## Surface energy, density of states near the Fermi level and work function of films with (100) faces

The table lists the surface energy, density of states near the Fermi level and work function of 7 films with (100) faces, calculated with PBEsol in VASP.

| crystal | crystal structure | film | surface energy (J/m²) | DOS within 0.2 eV of the Fermi level (states/eV per atom) | work function (eV) |
|---|---|---|---|---|---|
| CaNi2P2(100) | I4/mmm | 3.9 Å | 1.3 | 0.3 | 3.739 |
| LaCoCuGe2(100) | I-4m2 | 6.2 Å | 1.5 | 0.7 | 3.744 |
| ScAu2(100) | I4/mmm | 5.3 Å | 1.8 | 0.8 | 4.040 |
| CaCo2Si2(100) | I4/mmm | 11.5 Å | 2.0 | 0.6 | 4.140 |
| CaFe2P2(100) | I4/mmm | 5.7 Å | 2.1 | 0.9 | 4.067 |
| Fe3Co2Ni(100) | Cmmm | 3.8 Å | 2.5 | 0.9 | 4.856 |
| CoRu3(100) | Imm2 | 5.3 Å | 3.5 | 1.5 | 4.583 |

Of all entries, CoRu3(100) has the highest surface energy (3.5 J/m²) and CaNi2P2(100) the lowest surface energy (1.3 J/m²). Crystals with a larger work function mostly have a higher surface energy as well. Compare CaCo2Si2(100) and CaFe2P2(100): the work function of CaCo2Si2(100) is larger (4.140 eV against 4.067 eV), but its surface energy is lower (2.0 J/m² against 2.1 J/m²). The 4 crystals that contain cobalt have a mean surface energy of 2.4 J/m², the others one of 1.7 J/m².